# Calculated density of states near the Fermi level and defect formation energy for point defects in crystals that contain cobalt

We look at 9 point defects in crystals that contain cobalt in this table. The density of states near the Fermi level and defect formation energy were calculated with PBEsol, using the unnamed code.

```
crystal     crystal structure                                                                             defect  DOS within 0.4 eV of the Fermi level (states/eV per atom)  defect formation energy (eV)
CoSbS                  Pmn2_1                                                Sb-on-Co antisite, cell of 24 atoms                                                       0.35                          3.84
CoCuSn2                 P-3m1                                                Sn-on-Cu antisite, cell of 36 atoms                                                       0.58                          0.60
CoNiSiGe               Pmn2_1                                                Si-on-Ni antisite, cell of 32 atoms                                                       0.36                          1.64
Al2CoNi                  P2_1                                                Ni-on-Co antisite, cell of 32 atoms                                                       0.67                         −0.41
TaCo2                    R-3m  Co vacancy (site 2 of 2), +1% biaxial strain in the (111) plane, cell of 23 atoms                                                       1.43                          2.42
AlCo                     C2/m                                                Co-on-Al antisite, cell of 36 atoms                                                       0.83                          2.10
FeCoNi                   I4mm                                                       Co vacancy, cell of 26 atoms                                                       1.08                          1.77
CoNi2RuGe4                 Pm                                         Co vacancy (site 2 of 2), cell of 31 atoms                                                       0.42                          1.12
FeCo                   P2_1/m                                                       Fe vacancy, cell of 31 atoms                                                       0.95                          1.83
```

Of all crystals here, the Sb-on-Co antisite in CoSbS has the highest defect formation energy: 3.84 eV. The Ni-on-Co antisite in Al2CoNi has the lowest defect formation energy: −0.41 eV. The density of states near the Fermi level and the defect formation energy do not follow each other in any clear way in this set. Among the crystals that contain nickel, 4 in all, the mean defect formation energy is 1.03 eV. Among the others it is 2.16 eV. The defects are neutral. Their energies are for atoms exchanged with the pure elements.